### Results for crystals that contain gallium: net spin moments per atom

Below are the calculated net spin moments per atom of 13 crystals that contain gallium. The calculations used r2SCAN as implemented in the unnamed plane-wave code. All crystals were first relaxed with PBEsol, and the calculations were then performed on the relaxed structures. The mean atomic mass depends only on the formula of a crystal and is therefore not part of the calculated results.

| crystal | structure | mean atomic mass (u) | net moment per atom (μB) |
|---|---|---|---|
| GdMgGa | P-62m | 84 | 2.4 |
| GaFe6Sn | P-6m2 | 65 | 1.8 |
| GdGaO3 | C2/m | 55 | 1.4 |
| EuAlGa2Pt | Imm2 | 103 | 1.4 |
| EuGaO3 | C2/m | 54 | 1.2 |
| MnGaNi2 | I4/mmm | 61 | 1.1 |
| MnGaCo2 | Heusler | 61 | 1.1 |
| MnGaFeAs | P2_1 | 64 | 1.0 |
| Ga2FeS4 | P-42m | 46 | 0.6 |
| MnGaCu2Te4 | I-4 | 95 | 0.5 |
| BaTiGa4 | P6/mmm | 77 | 0.3 |
| Hf3Ti2Ga3 | P6_3/mcm | 105 | 0.2 |
| GaMo4Se8 | F-43m | 83 | 0.1 |

Among these crystals, GdMgGa has the largest net spin moment per atom, 2.4 μB, and GaMo4Se8 has the smallest, 0.1 μB. Within this set, there is no evident tendency linking mean atomic mass with net spin moment per atom. EuAlGa2Pt and Hf3Ti2Ga3 have nearly the same mean atomic mass (103 u and 105 u), yet their net spin moments per atom differ clearly: 1.4 μB and 0.2 μB.